Below, the surface energy and minimum direct gap of 16 films that contain selenium are shown. These values were obtained from PBE calculations in VASP.

| crystal | crystal structure | film | surface energy (J/m²) | minimum direct gap (eV) |
|---|---|---|---|---|
| BiSbSe3(100) | Pnma | 5.8 Å | 0.036 | 1.214 |
| Zn2Hg2TeSe2S(11-20) | R3m | 8.6 Å | 0.068 | 1.050 |
| PbSeO3(001) | P2_1/m | 6.4 Å | 0.081 | 3.838 |
| Pb3TeSe2(100) | Immm | 9.6 Å | 0.185 | 0.809 |
| Zn3Cd2TeSe4(100) | Imm2 | 4.2 Å | 0.200 | 1.955 |
| Na3PSe4(100) | P-42_1c | 11.1 Å | 0.215 | 1.499 |
| CdSe(10-10) | wurtzite | 11.4 Å | 0.239 | 1.136 |
| GeSe2(100) | Fdd2 | 12.8 Å | 0.249 | 1.168 |
| AgSnTeSe(11-20) | R3m | 8.4 Å | 0.254 | 0.313 |
| In2SeS2(100) | C2 | 4.9 Å | 0.256 | 0.959 |
| GeSnSe2(11-20) | R3m | 6.2 Å | 0.294 | 0.994 |
| Sn4PbTe4Se(100) | I4mm | 6.8 Å | 0.299 | 0.635 |
| ZnSe(110) | zinc blende | 10.1 Å | 0.314 | 1.722 |
| Pb6SeS5(110) | P2/m | 11.1 Å | 0.353 | 0.866 |
| MgZn2SeS2(11-20) | P3m1 | 5.9 Å | 0.395 | 2.460 |
| Ca3Se2S(11-20) | P-6m2 | 6.1 Å | 0.745 | 1.957 |

At the top of the range in minimum direct gap stands PbSeO3(001), with 3.838 eV. At the bottom stands AgSnTeSe(11-20), with 0.313 eV. In this table, no clear relation is seen between minimum direct gap and surface energy.